Mean nearest-neighbour distance and electron affinity of single layers that contain selenium

I ran PBEsol calculations in GPAW for 9 single layers that contain selenium, and the table gives the resulting mean nearest-neighbour distance and electron affinity.

```
crystal      mean nearest-neighbour distance (Å)  electron affinity (eV)
Bi3SbTe4Se2                                2.962                     4.7
GeBi2Te2Se2                                2.894                     5.0
ZrHf3TeSe7                                 2.671                     5.1
ZrHfSnSe5S                                 2.607                     5.3
Zr3Se2S4                                   2.565                     5.3
GeSe2                                      2.552                     5.9
GeSnSe3S                                   2.535                     5.6
PtSn2Se4S2                                 2.525                     4.7
Ga6TeSe3S2                                 2.437                     3.7
```

Plotting the mean nearest-neighbour distance against the electron affinity for these crystals gave no clear pattern. I split the table into the 4 crystals that contain tellurium and the remainder. The mean electron affinity was 4.6 eV for the first group and 5.4 eV for the second. In terms of electron affinity, GeSe2 was at the top with 5.9 eV and Ga6TeSe3S2 at the bottom with 3.7 eV.